Results for sheets that contain selenium: electron affinity, band gap and ionisation energy

The table below lists the electron affinity, band gap and ionisation energy of 9 sheets that contain selenium, which I calculated with optB88-vdW in SIESTA 5.4.2. All calculations used structures that had previously been relaxed with r2SCAN+D3(BJ).

| crystal | form | electron affinity (eV) | band gap (eV) | ionisation energy (eV) |
|---|---|---|---|---|
| HfSeS | 3 layers | 5.295 | 0.8 | 6.11 |
| ZrHf3Se8 | 2 layers | 5.282 | 0.6 | 5.90 |
| Bi2Se3 | single layer | 4.501 | 1.3 | 5.76 |
| Nb2SeS3Br4 | 2 layers | 4.366 | 1.3 | 5.68 |
| MoSe2 | single layer | 4.156 | 1.5 | 5.64 |
| WMoSe3S | 2 layers | 4.287 | 1.3 | 5.54 |
| Mo2SeS3 | 2 layers | 4.182 | 1.0 | 5.20 |
| BiSbTe2Se | 2 layers | 4.616 | 0.6 | 5.17 |
| AlSe | 2 layers | 3.481 | 1.6 | 5.12 |

The lowest ionisation energy in this set is that of AlSe (5.12 eV), and the highest is that of HfSeS (6.11 eV). The ionisation energy and the electron affinity mostly rise together in this table: a higher ionisation energy usually goes with a larger electron affinity. For MoSe2 and BiSbTe2Se, the trend is reversed: MoSe2 has the higher ionisation energy of the two (5.64 eV and 5.17 eV), but the electron affinity of MoSe2 (4.156 eV) is smaller than that of BiSbTe2Se (4.616 eV).